## Calculated density, maximum zone-centre phonon frequency without LO shift and band gap of crystals that contain tellurium

The table lists 6 crystals that contain tellurium with their density, maximum zone-centre phonon frequency without LO shift and band gap, all calculated with PBE+D3(BJ) in GPAW 26.7.0. Measured band gaps are usually larger than those calculated with PBE+D3(BJ).

| crystal | density (g/cm³) | max. phonon at Γ, no LO shift (cm⁻¹) | band gap (eV) |
|---|---|---|---|
| IrTe2 (CdI2 type) | 10.5 | 178 | 0.000 |
| TaTe2 (P6_3/mmc) | 9.6 | 223 | 0.000 |
| PdTe2 (CdI2 type) | 8.5 | 183 | 0.000 |
| Bi2Te2Se (R3m) | 7.9 | 153 | 0.349 |
| GaInTeSe (R3m) | 5.5 | 249 | 0.389 |
| MgTe (wurtzite) | 3.8 | 269 | 2.599 |

The density and the band gap tend to run against each other. A higher density usually comes with a smaller band gap.